Computed maximum shift of a host atom and outward shift of the neighbours of selected point defects in crystals that contain cobalt

The maximum shift of a host atom and outward shift of the neighbours given here for 9 point defects in crystals that contain cobalt are calculated values (SevenNet-l3i5, SevenNet).

| crystal | crystal structure | defect | max. shift of a host atom (Å) | mean outward shift of neighbours (Å) |
|---|---|---|---|---|
| CoNi3Si8 | Pm-3m | Si vacancy, cell of 23 atoms | 0.144 | 0.04 |
| CaCo2As2 | I4/mmm | Co vacancy, cell of 24 atoms | 0.118 | -0.12 |
| Co3NiSi3Ge | R3 | Si vacancy, cell of 31 atoms | 0.164 | -0.01 |
| TiCo2 | cubic Laves | Ti-on-Co antisite, cell of 24 atoms | 0.087 | -0.01 |
| CoMoTeO6 | – | Co vacancy, sheet, cell of 35 atoms | 0.296 | 0.17 |
| Ga2CoO4 | spinel | Ga vacancy, cell of 27 atoms | 0.203 | 0.19 |
| VCo2MoSi2 | P-4m2 | V-on-Mo antisite, cell of 24 atoms | 0.037 | -0.04 |
| CoGe | P2_13 | Co vacancy, cell of 31 atoms | 0.119 | -0.03 |
| LiCoAs | P4/nmm | As-on-Co antisite, cell of 24 atoms | 0.319 | 0.10 |

A larger outward shift of the neighbours is mostly accompanied by a larger maximum shift of a host atom in this table. One deviation concerns the Ga vacancy in Ga2CoO4 and the As-on-Co antisite in LiCoAs: with 0.19 Å against 0.10 Å, the Ga vacancy in Ga2CoO4 has the larger outward shift of the neighbours, yet its maximum shift of a host atom, 0.203 Å, is smaller than the 0.319 Å of the As-on-Co antisite in LiCoAs. Among the listed crystals, the maximum shift of a host atom is largest for the As-on-Co antisite in LiCoAs (0.319 Å) and smallest for the V-on-Mo antisite in VCo2MoSi2 (0.037 Å).